Below, the table shows the formation energy, net spin moment per atom, lattice parameter a and density of 8 crystals of space group Pmn2_1 that contain boron, as we calculate them with PBEsol in VASP 6.6.1.

```
crystal	formation energy (eV/atom)	net moment per atom (μB)	a (Å)	density (g/cm³)
Mn2SiB	-0.2973	0.8	3.036	6.2
MnCoB2	-0.4848	0.5	3.010	7.2
FeCoB2	-0.4510	0.3	2.985	7.4
Fe3CoB4	-0.4470	0.4	2.963	7.3
Fe3NiB4	-0.4299	0.3	2.945	7.3
Mn2GeB	-0.0811	0.8	2.921	7.4
Mn2GaB	-0.0820	1.0	2.849	7.2
Mn2AlB	-0.1101	0.8	2.803	5.7
```

As a rule, the table shows a lower formation energy for crystals whose lattice parameter a is larger. Mn2SiB does not follow this trend. Its lattice parameter a is larger than that of FeCoB2 (3.036 Å against 2.985 Å), but its formation energy is higher (−0.2973 eV/atom against −0.4510 eV/atom).